The values of minimum optical phonon frequency, maximum zone-centre phonon frequency without LO shift and mean nearest-neighbour distance shown here for 11 crystals of space group I-42d were obtained from calculations with HSE06, run in the unnamed code.

```
crystal  min. optical phonon at Γ (cm⁻¹)  max. phonon at Γ, no LO shift (cm⁻¹)  mean nearest-neighbour distance (Å)
MgSiAs2                             84.0                                   402                                 2.42
SiPbP2                              46.9                                   505                                 2.42
SnSe2                               41.9                                   247                                 2.54
SiSnP2                              53.9                                   500                                 2.40
GeS2                                97.5                                   411                                 2.23
AlAuTe2                             24.1                                   316                                 2.67
NaAlTe2                             39.7                                   332                                 2.74
ZnGeAs2                             74.1                                   279                                 2.45
ZnGeP2                              99.9                                   402                                 2.34
Ga2SiS                              84.5                                   414                                 2.40
GePbP2                              46.0                                   388                                 2.48
```

Crystals with a larger mean nearest-neighbour distance tend to have a lower minimum optical phonon frequency, though not in every case. A departure from this pattern is seen for MgSiAs2 and SiSnP2. Their mean nearest-neighbour distances are 2.42 Å and 2.40 Å, so MgSiAs2 has the larger mean nearest-neighbour distance, but the minimum optical phonon frequencies are 84.0 cm⁻¹ and 53.9 cm⁻¹, so the minimum optical phonon frequency of MgSiAs2 is higher. Although the mean nearest-neighbour distance of SiPbP2 (2.42 Å) is close to that of Ga2SiS (2.40 Å), the two differ noticeably in minimum optical phonon frequency, with 46.9 cm⁻¹ against 84.5 cm⁻¹.